Summary of minimum direct gap, ionisation energy and electron affinity for films with (110) faces

Listed here are 7 films with (110) faces with their minimum direct gap, ionisation energy and electron affinity, all calculated at the LDA level using GPAW. All structures were relaxed with rev-vdW-DF2 before these calculations.

| crystal | film | minimum direct gap (eV) | ionisation energy (eV) | electron affinity (eV) |
|---|---|---|---|---|
| PbS(110) | 8 Å, Pb at the surface | 1.294 | 4.885 | 3.683 |
| PbSnS2(110) | 12 Å, Pb at the surface | 0.926 | 4.418 | 3.493 |
| GePbS2(110) | 8 Å, Ge at the surface | 0.833 | 5.534 | 4.773 |
| PbSe(110) | 13 Å, Pb at the surface | 0.789 | 4.956 | 4.188 |
| SnPb2Se3(110) | 13 Å, Sn at the surface | 0.744 | 5.193 | 4.492 |
| ZnPbS2(110) | 8 Å, Zn at the surface | 0.737 | 5.781 | 5.425 |
| GePb2Se3(110) | 13 Å, Ge at the surface | 0.474 | 5.464 | 4.990 |

The ionisation energy ranges from 4.418 eV for PbSnS2(110) to 5.781 eV for ZnPbS2(110). Crystals with a higher ionisation energy tend to have a larger electron affinity as well. The tendency does not hold for GePbS2(110) against GePb2Se3(110): the ionisation energy is higher for GePbS2(110) (5.534 eV against 5.464 eV), whereas its electron affinity is smaller (4.773 eV against 4.990 eV).